The table below lists the density and effective hole mass of 15 crystals that contain sulfur, calculated with PBE+D3 in SIESTA.

| crystal | density (g/cm³) | hole mass (mₑ) |
|---|---|---|
| Ga2SeS (P6_3mc) | 4.356 | 0.31 |
| Ba3In2S3O3 (Imm2) | 4.974 | 4.79 |
| Al4TeSe2S (P3m1) | 3.384 | 0.32 |
| Zn2HgS3 (P6_3mc) | 5.605 | 0.38 |
| GaInS2 (P-6m2) | 4.217 | 0.33 |
| BaS (rock salt) | 4.283 | 0.55 |
| Mg6TeSeS4 (R3) | 2.653 | 0.75 |
| BiSBr (Pnma) | 6.388 | 0.96 |
| MgHgS2 (P-4m2) | 4.940 | 0.39 |
| Ga3In5Se5S3 (Pm) | 4.847 | 0.17 |
| Cd6TeSeS4 (R3) | 5.112 | 0.30 |
| SiS2 (Ibam) | 2.080 | 1.57 |
| Zn6TeSeS4 (R3) | 4.607 | 0.37 |
| Mg2HgS3 (P6_3mc) | 4.048 | 0.50 |
| Cd3HgSeS3 (Pm) | 5.633 | 0.21 |

No clear connection between the density and the effective hole mass can be seen in this table. A close density does not mean a close effective hole mass. For Ba3In2S3O3, the density is 4.974 g/cm³ and the effective hole mass 4.79 mₑ, for MgHgS2 the density is 4.940 g/cm³ and the effective hole mass 0.39 mₑ.